The distance to the site's neighbours, substitution energy and change in volume per atom shown here were obtained from PET-MAD-S 1.6 calculations in UPET for 9 point defects in crystals that contain tantalum.

| crystal | crystal structure | defect | mean distance to neighbours (Å) | substitution energy (eV) | change in volume (%) |
|---|---|---|---|---|---|
| TaNbRu2 | P4/mmm | W-doped, cell of 32 atoms | 2.68 | 1.13 | -0.49 |
| TaNb3 | Fm-3m | V-doped, cell of 32 atoms | 2.82 | 0.15 | -0.78 |
| TaNbC2 | P-6m2 | Hf-doped, cell of 32 atoms | 2.20 | -0.57 | 0.62 |
| ZrTiTa2N4 | Pmm2 | Nb-doped, −1% biaxial strain in the (001) plane, cell of 32 atoms | 2.19 | 1.06 | -0.53 |
| TaC | rock salt | Ge-doped, cell of 54 atoms | 2.48 | 3.43 | 2.35 |
| TaMo | CsCl type | Hf-doped, cell of 32 atoms | 2.83 | 0.33 | 0.54 |
| Ta3Pb | Pm-3n | Nb-doped, cell of 32 atoms | 3.11 | -0.23 | 0.02 |
| Ta2NbIr | Heusler | W-doped, cell of 32 atoms | 2.77 | 0.11 | -0.28 |
| Zr3Ta2C5 | R-3m | Na-doped, cell of 30 atoms | 2.43 | 4.68 | 0.13 |

Sorting the crystals by distance to the site's neighbours did not bring them into any recognisable order of change in volume per atom. V-doped TaNb3 (2.82 Å) and Hf-doped TaMo (2.83 Å) were nearly matched in distance to the site's neighbours, but not in change in volume per atom, where V-doped TaNb3 had -0.78 % and Hf-doped TaMo had 0.54 %. The mean change in volume per atom was 1.03 % for the 3 crystals that contain carbon and -0.25 % for the remaining ones. The largest change in volume per atom in the table was found for Ge-doped TaC, at 2.35 %, while the smallest change in volume per atom was that of V-doped TaNb3, at -0.78 %. The defects had no charge, and the energies assumed that atoms were exchanged with the pure elements.